### Band gap on the k-point mesh and formation energy across crystals that contain cadmium

The table below lists the band gap on the k-point mesh and formation energy of 18 crystals that contain cadmium, calculated with PBE+U in VASP. Gaps under 0.1 eV are given as zero.

| crystal | structure | gap on the k-point mesh (eV) | formation energy (eV/atom) |
|---|---|---|---|
| Na3CdNi2F9 | P4/mmm | 2.41 | -2.52 |
| ZnCdFe4O8 | Pmmn | 1.80 | -1.56 |
| GaCd4FeO7 | P6_3/mmc | 0.15 | -1.50 |
| Mg2CdCo2O5 | P1 | 1.75 | -1.95 |
| CdFe5O8 | I-4m2 | 1.71 | -1.64 |
| Eu2CdSi3 | Fddd | 0.00 | -0.41 |
| MnCdFe4O8 | F-43m | 1.67 | -1.73 |
| Mn4CdO8 | R-3m | 0.00 | -1.79 |
| Li2VCdF7 | Imma | 2.06 | -2.93 |
| Cr2CdO4 | spinel | 2.56 | -2.14 |
| CdNiF4 | I4/mcm | 3.23 | -2.33 |
| Gd6Cd4Ni13 | Im-3m | 0.00 | -0.29 |
| Cd4CoO5 | C2/m | 0.00 | -1.31 |
| La2VCdO6 | P2_1/c | 1.68 | -3.01 |
| CrCd2PO6 | Cmcm | 0.92 | -1.99 |
| LiCdFeF6 | P-31c | 4.00 | -2.75 |
| Rb4CdCo3F12 | P1 | 3.18 | -2.66 |
| Cr2CdAs2O10 | Fddd | 0.00 | -1.75 |

A higher formation energy tends to come with a smaller band gap on the k-point mesh in this table. Cr2CdO4 does not fit this tendency. Its formation energy is higher than that of La2VCdO6 (-2.14 eV/atom against -3.01 eV/atom), yet its band gap on the k-point mesh is larger (2.56 eV against 1.68 eV). Although the formation energy is almost the same for MnCdFe4O8 and Cr2CdAs2O10, at -1.73 eV/atom and -1.75 eV/atom, the band gap on the k-point mesh differs clearly: 1.67 eV against 0.00 eV. Splitting the table helps here: 5 crystals contain fluorine, with a mean formation energy of -2.64 eV/atom, against -1.62 eV/atom for the others. Of all the crystals listed, Gd6Cd4Ni13 comes out with the highest formation energy (-0.29 eV/atom), while La2VCdO6 has the lowest (-3.01 eV/atom).